For 7 films that contain copper we compute the maximum atomic spin moment, density of states near the Fermi level and work function with PBEsol in VASP 6.6.1. The table gives the values. We first relax all structures with PBE and then run the calculations on them.

| crystal | crystal structure | film | max. spin moment of an atom (μB) | DOS within 0.2 eV of the Fermi level (states/eV per atom) | work function (eV) |
|---|---|---|---|---|---|
| Fe2CuAuP2(001) | – | 8 Å, P at the surface | 3.06 | 1.228 | 4.386 |
| MnAl2Cu(110) | P4/mmm | 6.0 Å | 3.06 | 0.527 | 4.650 |
| FeCuSe2(11-20) | P3m1 | 3.9 Å | 2.78 | 1.003 | 5.154 |
| Fe2CuAuSb2(001) | – | 8 Å, Sb at the surface | 2.78 | 1.169 | 4.228 |
| Fe2CuAuBi2(001) | – | 8 Å, Bi at the surface | 2.72 | 1.121 | 3.905 |
| CoNiCu(010) | Imm2 | 9.0 Å | 1.87 | 1.284 | 4.878 |
| Co3NiCu2(100) | C2/m | 8.3 Å | 1.74 | 1.357 | 5.090 |

Among the crystals, Co3NiCu2(100) reaches the highest density of states near the Fermi level with 1.357 states/eV per atom, while MnAl2Cu(110) shows the lowest density of states near the Fermi level with 0.527 states/eV per atom. The maximum atomic spin moment and the density of states near the Fermi level tend to run in opposite directions: where the maximum atomic spin moment is larger, the density of states near the Fermi level is usually lower. A comparison of Fe2CuAuP2(001) and FeCuSe2(11-20) runs against this tendency. Fe2CuAuP2(001) has the larger maximum atomic spin moment of the two (3.06 μB against 2.78 μB), while its density of states near the Fermi level (1.228 states/eV per atom) is higher than that of FeCuSe2(11-20) (1.003 states/eV per atom).